Crystals that contain nitrogen and their calculated mean nearest-neighbour distance and electronic permittivity

The table below lists the mean nearest-neighbour distance and electronic permittivity of 10 crystals that contain nitrogen, as calculated with r2SCAN in the unnamed code.

```
crystal            mean nearest-neighbour distance (Å)  electronic relative permittivity
Mg2GeSnN4 (Pc)                                    1.96                               5.1
Ge3N4 (P6_3/m)                                    1.83                               4.8
Th2TeN2 (I4/mmm)                                  2.60                               8.5
ThLi2N2 (P-3)                                     2.11                               6.3
Zn2CdC3N6 (C2/m)                                  1.48                               4.4
CuBC4N4 (P-43m)                                   1.27                               3.1
Mg2SiSnN4 (P2_1)                                  1.90                               4.8
Al5GaN6 (P31m)                                    1.89                               4.4
Sc3Ga2InN6 (Cm)                                   2.18                               8.4
ScAlIn2N4 (P-42m)                                 2.00                               6.1
```

The mean nearest-neighbour distance is largest for Th2TeN2, which reaches 2.60 Å, and smallest for CuBC4N4, which has 1.27 Å. A general tendency may be observed here: the larger the mean nearest-neighbour distance, the higher, as a rule, the electronic permittivity. The tendency does not hold in every case. Compare Al5GaN6 and Ge3N4: the former has the larger mean nearest-neighbour distance (1.89 Å against 1.83 Å), but its electronic permittivity is lower (4.4 against 4.8).